The mean nearest-neighbour distance and density given here for 11 crystals that contain rhodium are computed values. They come from r2SCAN+rVV10 calculations carried out with the unnamed plane-wave code. The mean atomic mass is given for reference. It is obtained from the formula, not from the calculations.

```
crystal             mean atomic mass (u)  mean nearest-neighbour distance (Å)  density (g/cm³)
Al3NiCuRh (Cmcm)                      51                               2.4589             6.59
RhSi (P2_13)                          65                               2.4765             8.53
Al6Ni2PtRh3 (P4mm)                    65                               2.5358             8.43
AlRh (WC type)                        65                               2.5388             7.79
CoRh (WC type)                        81                               2.5734            10.80
V3Rh5 (Amm2)                          83                               2.6101            10.41
Nb6CoRh (P-4m2)                       90                               2.6108             9.05
CuRh (WC type)                        83                               2.6120            10.83
Ni2Rh7 (P-31m)                        93                               2.6126            11.83
Nb3Rh (Pm-3n)                         95                               2.6428             9.36
Ti3Rh2Mo (P4/mmm)                     74                               2.6568             8.27
```

Of all crystals listed, Ti3Rh2Mo has the largest mean nearest-neighbour distance (2.6568 Å). Al3NiCuRh has the smallest mean nearest-neighbour distance (2.4589 Å). In this table, mean atomic mass and mean nearest-neighbour distance mostly rise together. A few crystals may depart from this. The trend does not hold for Nb6CoRh and Ti3Rh2Mo. Nb6CoRh has a higher mean atomic mass than Ti3Rh2Mo (90 u and 74 u). Its mean nearest-neighbour distance of 2.6108 Å is still smaller than the 2.6568 Å of Ti3Rh2Mo.